Point defects in crystals that contain oxygen compared by maximum gap near the Fermi level, change in volume per atom and distance to the site's neighbours

For 11 point defects in crystals that contain oxygen, the maximum gap near the Fermi level, change in volume per atom and distance to the site's neighbours given here were calculated with PBE, using VASP 6.6.1.

| crystal | crystal structure | defect | max. gap near the Fermi level (eV) | change in volume (%) | mean distance to neighbours (Å) |
|---|---|---|---|---|---|
| K2O | P-3 | Cl-doped, cell of 27 atoms | 1.1 | 14.35 | 3.3455 |
| SrTi2PbO6 | I4mm | Ag-doped, cell of 40 atoms | 2.0 | 3.76 | 2.6501 |
| LiNbWO6 | R3 | Na-doped, cell of 36 atoms | 2.6 | 2.71 | 2.3879 |
| Zr3HfO8 | Amm2 | 12.5% N | 2.8 | 1.03 | 2.1092 |
| GeSnO4 | P2_1/c | 16.7% In | 0.9 | 0.85 | 2.1490 |
| BaZrO3 | Cmmm | 25% In, +0.8% biaxial strain in the (110) plane | 3.8 | 0.65 | 2.1801 |
| CaAs2O6 | P-31m | Ge-doped, cell of 27 atoms | 3.3 | 0.52 | 1.9184 |
| Na2HgO2 | I4/mmm | Cd-doped, cell of 25 atoms | 1.1 | 0.39 | 2.3569 |
| YAl2BiO6 | R32 | Ti-doped, cell of 40 atoms | 1.9 | -0.58 | 2.0458 |
| PbTiO3 | P4mm | 8.33% N | 1.5 | -1.05 | 1.8326 |
| NaLiNb2O6 | R3 | Mg-doped, cell of 40 atoms | 2.9 | -2.01 | 2.1704 |

The largest change in volume per atom in the table belongs to Cl-doped K2O (14.35 %), the smallest to Mg-doped NaLiNb2O6 (-2.01 %). In general, a larger distance to the site's neighbours goes together with a larger change in volume per atom in this set, although the relation is not strict. One departure from this pattern concerns Cd-doped Na2HgO2 and Zr3HfO8 with 12.5% N. The distance to the site's neighbours of Cd-doped Na2HgO2 is larger (2.3569 Å against 2.1092 Å), while its change in volume per atom is smaller (0.39 % against 1.03 %).